### Table of volume per atom and effective hole mass for crystals that contain phosphorus

This table collects calculated volume per atom and effective hole mass for 13 crystals that contain phosphorus. The method throughout is PBE, and the program is VASP.

```
crystal          structure  volume per atom (Å³)  hole mass (mₑ)
Al6GaP7                R3m                  20.9           0.367
AlGa3In2As3P3           P1                  24.0           0.130
Li3PSeS3              Aem2                  20.7           1.255
B4SbAsP2                Cm                  13.9           0.262
Al2GaIn3As4P2           C2                  25.4           0.105
AlIn3P4               Amm2                  24.9           0.175
AlGa2In3AsP5            P1                  23.9           0.158
Ga2AsP              P2_1/m                  22.5           0.129
Li5TiP3               C2/c                  16.6           1.052
Al3GaPN3            P6_3mc                  13.1           0.566
Al5AsP3N                Cm                  18.8           0.402
Al3SbAsP              Imm2                  24.6           0.234
GaP            zinc blende                  20.9           0.198
```

Of the crystals listed, Al2GaIn3As4P2 has the largest volume per atom, at 25.4 Å³, and Al3GaPN3 has the smallest volume per atom, at 13.1 Å³. The volume per atom and the effective hole mass tend to run in opposite directions here. Where the volume per atom is larger, the effective hole mass is mostly smaller.

Compare Li3PSeS3 with B4SbAsP2: the volume per atom of Li3PSeS3 is larger (20.7 Å³ against 13.9 Å³), while its effective hole mass is larger (1.255 mₑ against 0.262 mₑ). This runs against the tendency. A mean volume per atom of 24.5 Å³ is found for the 4 crystals that contain indium, against 19.1 Å³ for all other crystals in the table.

Not all crystals in this list are known to be makeable, and calculations like these cannot settle that. Some exist only on paper.